The table below lists the mean nearest-neighbour distance, density and bulk modulus of 9 crystals that contain arsenic, as calculated with r2SCAN in VASP 6.6.1.

| crystal | structure | mean nearest-neighbour distance (Å) | density (g/cm³) | bulk modulus (GPa) |
|---|---|---|---|---|
| In2AgAsTe2 | I-4m2 | 2.722 | 5.8 | 46 |
| In2SbAs | P4/nmm | 2.831 | 6.9 | 61 |
| In3As2P | I-4m2 | 2.606 | 5.3 | 61 |
| CdGeAs2 | I-42d | 2.498 | 5.5 | 61 |
| GaIn2AsP2 | I-4m2 | 2.492 | 4.9 | 70 |
| Ga3InAs4 | Pm-3m | 2.717 | 6.5 | 80 |
| Ga6As5N | P31m | 2.244 | 5.5 | 84 |
| Ga3As2N | I-4m2 | 2.247 | 5.6 | 93 |
| B2AsP | P-4m2 | 2.000 | 4.2 | 156 |

The largest mean nearest-neighbour distance in the table is found for In2SbAs, at 2.831 Å, and the smallest mean nearest-neighbour distance for B2AsP, at 2.000 Å. A tendency can be seen in the table: where the mean nearest-neighbour distance is larger, the bulk modulus is usually lower. An exception to this is found in Ga3InAs4 and CdGeAs2. The mean nearest-neighbour distance of Ga3InAs4 is larger (2.717 Å against 2.498 Å), yet its bulk modulus is higher, at 80 GPa compared with 61 GPa.